# A table of electron affinity, band gap and ionisation energy for films that contain tin

The table below lists the electron affinity, band gap and ionisation energy of 9 films that contain tin. All values were calculated with LDA in VASP.

\begin{tabular}{lrrrrr}
\hline
crystal & crystal structure & film & electron affinity (eV) & band gap (eV) & ionisation energy (eV) \\
\hline
SnC(110) & zinc blende & 8.9 Å, H-capped & 2.9 & 1.731 & 4.67 \\
SnS2(110) & I-42d & 5.7 Å & 4.3 & 1.703 & 6.01 \\
CdSnO3(0001) & R-3 & 14.8 Å & 5.1 & 1.560 & 6.69 \\
SnPb4Se5(100) & I4/mmm & 4.3 Å & 3.6 & 1.251 & 4.88 \\
Hf3Sn2O10(100) & – & 9 Å, Sn at the surface & 5.2 & 0.489 & 5.70 \\
GeSn(11-20) & R-3m & 8.5 Å, H-capped & 4.1 & 0.487 & 4.59 \\
GeSnTe2(010) & Cm & 4.3 Å & 4.2 & 0.407 & 4.57 \\
Si2Ge3Sn(010) & Imm2 & 18.0 Å, H-capped & 3.8 & 0.396 & 4.24 \\
SiSn(010) & Imm2 & 8.4 Å, H-capped & 4.1 & 0.207 & 4.28 \\
\hline
\end{tabular}

The ionisation energy and the band gap tend to go together here. In most cases, a crystal whose ionisation energy is higher also has a band gap that is larger, although there can be exceptions. One exception is given by CdSnO3(0001) and SnC(110), with values of ionisation energy of 6.69 eV and 4.67 eV and values of band gap of 1.560 eV and 1.731 eV. Here the crystal with the higher ionisation energy, CdSnO3(0001), has the smaller band gap. For SnC(110) the ionisation energy is 4.67 eV, and for GeSn(11-20) it is 4.59 eV, which is very close. The band gap of the two is not close at all: 1.731 eV compared with 0.487 eV. We can split the table into two groups. The 3 crystals that contain germanium have an average band gap of 0.430 eV, and the other crystals average 1.157 eV.